The table below lists the volume per atom and density of 16 crystals of three elements, all calculated with AM05 in SIESTA.

```
crystal           volume per atom (Å³)  density (g/cm³)
LuAlO3 (R3c)                     10.02             8.28
Mn3GaN (Pm-3m)                   10.39             7.95
HfMoN2 (P4/mmm)                  10.66            11.78
ZnGeN2 (Pmn2_1)                  11.63             5.92
TiSnO4 (I-4m2)                   13.00             4.91
CdSnO3 (R32)                     13.20             7.02
Al2Cu2Pt (R3m)                   13.57             9.20
Pt2SiGe (P2_1/m)                 15.58            13.08
TiNbMo2 (Cmmm)                   15.91             8.68
Ti2SnO6 (C2)                     18.87             3.03
ZnPbS2 (R-3m)                    20.71             6.75
Zn3CdS4 (P-43m)                  21.02             4.31
Ga3As2P (P3m1)                   22.24             4.85
Ca3PCl3 (Pm-3m)                  25.68             2.38
Al2SbAs (R3m)                    26.41             3.94
Ba2PCl (R-3m)                    35.17             4.03
```

Between LuAlO3, at 10.02 Å³, and Ba2PCl, at 35.17 Å³, lie the volumes per atom of all the other crystals. The table shows an opposing tendency: a larger volume per atom usually goes with a lower density. The trend does not hold for Pt2SiGe and Mn3GaN. The volume per atom of Pt2SiGe (15.58 Å³) exceeds that of Mn3GaN (10.39 Å³), while the density of Pt2SiGe (13.08 g/cm³) is higher than the 7.95 g/cm³ of Mn3GaN. The larger volume per atom of Pt2SiGe would by itself lower its density, but its atoms weigh more on average: 122.72 u against 49.71 u for Mn3GaN. Since density is mean atomic mass over volume per atom, the heavier atoms make Pt2SiGe the denser of the two. TiNbMo2 likewise defies the tendency when set against ZnGeN2. Its volume per atom reaches 15.91 Å³, while ZnGeN2 stops at 11.63 Å³. Yet the density of TiNbMo2, 8.68 g/cm³, is higher than that of ZnGeN2, 5.92 g/cm³. Heavier atoms make up for the extra space. The atoms of TiNbMo2 average 83.17 u, those of ZnGeN2 only 41.51 u, so TiNbMo2 ends up denser even with the larger volume per atom, because density is mean atomic mass over volume per atom. The 3 crystals that contain phosphorus have a mean volume per atom of 27.70 Å³, while the others average 15.46 Å³.